Calculated band gap and effective electron mass for crystals that contain tin

We use GPAW to calculate, with PBE, the band gap and effective electron mass of 10 crystals that contain tin. The table collects the results.

| crystal | band gap (eV) | electron mass (mₑ) |
|---|---|---|
| Sr2ZrSnO6 (C2/m) | 3.83 | 0.497 |
| BaCaTiSnO6 (I-4) | 2.71 | 0.667 |
| Al2SnO5 (P-1) | 2.31 | 0.342 |
| CdSiGeSnO7 (P1) | 2.12 | 0.290 |
| HfGe2SnO8 (I-4m2) | 2.10 | 0.283 |
| ZrGe2SnO6 (P4/mmm) | 1.52 | 0.305 |
| Cs2SnPbI5Cl (Pmmm) | 0.99 | 0.153 |
| Ge3SnO8 (Pmmm) | 0.71 | 0.176 |
| Ge3Sn3N8 (R-3m) | 0.70 | 0.106 |
| SnPb3Te4 (P4/mmm) | 0.41 | 0.129 |

On the whole, the crystals with the larger effective electron mass also have the larger band gap. Compare BaCaTiSnO6 and Sr2ZrSnO6. The effective electron mass of BaCaTiSnO6 is larger, 0.667 mₑ against 0.497 mₑ, but its band gap is smaller: 2.71 eV against 3.83 eV. The mean band gap comes to 2.19 eV for the 7 crystals that contain oxygen, against 0.70 eV for the rest. The band gap ranges from 0.41 eV for SnPb3Te4 to 3.83 eV for Sr2ZrSnO6.

With PBE, calculated band gaps usually fall below the measured ones. Such calculations say nothing about whether each crystal can be made. Some of the crystals listed exist only on paper.